**Calculated shear modulus, minimum optical phonon frequency, Debye temperature and elastic constant C12 of crystals of space group P3m1**

Listed are 8 crystals of space group P3m1 with their shear modulus, minimum optical phonon frequency, Debye temperature and elastic constant C12, all computed at the MACE-MPA-0 level in MACE 0.3.16.

```
crystal    shear modulus (GPa)  min. optical phonon at Γ (cm⁻¹)  elastic Debye temperature (K)  C12 (GPa)
CoCuRu                    91.1                            105.5                            434      142.9
LaGdTeO2                  42.5                             90.9                            293       60.2
InNi2AuSb                 38.7                             61.7                            248       95.2
Mg4TeS3                   15.3                             38.9                            276       36.5
TaVC                     103.0                            160.2                            444      141.1
HfTiRuN3                  58.7                             74.4                            374      188.5
Zn2HgO3                   25.7                             24.9                            259       76.3
ZrHf2TaN4                152.4                             86.5                            515      171.9
```

The Debye temperature ranges from 248 K for InNi2AuSb to 515 K for ZrHf2TaN4. Crystals with a higher shear modulus mostly have a higher Debye temperature. InNi2AuSb is an exception: its shear modulus is higher than that of Mg4TeS3 (38.7 GPa against 15.3 GPa), yet its Debye temperature is lower (248 K against 276 K).